**Table of surface energy, mean nearest-neighbour distance and band gap for films that contain lead**

Listed in this table are 14 films that contain lead, together with their surface energy, mean nearest-neighbour distance and band gap. All values were calculated with PBE using GPAW.

| crystal | crystal structure | film | surface energy (J/m²) | mean nearest-neighbour distance (Å) | band gap (eV) |
|---|---|---|---|---|---|
| Pb5Se4S(100) | Immm | 4.4 Å | 0.165 | 2.8235 | 1.47 |
| SnPbSeS(11-20) | R3m | 4.3 Å | 0.127 | 2.6926 | 1.39 |
| Pb3TeSeS(010) | Imm2 | 6.3 Å | 0.078 | 2.8432 | 1.26 |
| BaPbSeS(11-20) | R3m | 6.8 Å | 0.516 | 2.8092 | 1.19 |
| Pb2SeS(110) | P4/mmm | 9.2 Å | 0.234 | 2.9427 | 0.73 |
| Sn2PbS3(10-10) | P-3m1 | 7.2 Å | 0.221 | 2.6716 | 0.55 |
| CaAl2SiPb(11-20) | P3m1 | 8.7 Å | 0.545 | 2.6684 | 0.21 |
| YPbPSe(110) | P4/mmm | 8.9 Å | 0.378 | 2.8496 | 0.15 |
| CaTiBePb2(100) | P4/nmm | 4.5 Å | 0.680 | 2.7203 | 0.00 |
| SiGePbC(11-20) | R3m | 7.7 Å | 0.757 | 2.0630 | 0.00 |
| PbSe(110) | rock salt | 6.6 Å | 0.504 | 3.0197 | 0.00 |
| SrCa2MgPb2(100) | Pmn2_1 | 10.2 Å | 0.552 | 3.0813 | 0.00 |
| AuRhPb4(100) | I422 | 7.1 Å | 0.355 | 2.8023 | 0.00 |
| GePb(110) | zinc blende | 13.7 Å | 0.509 | 2.7769 | 0.00 |

In general, a higher surface energy is accompanied by a smaller band gap, though the relation is not strict. The tendency does not hold for CaAl2SiPb(11-20) and AuRhPb4(100). With a surface energy of 0.545 J/m², CaAl2SiPb(11-20) lies above AuRhPb4(100) at 0.355 J/m², yet the band gap of CaAl2SiPb(11-20) is larger, with 0.21 eV against 0.00 eV.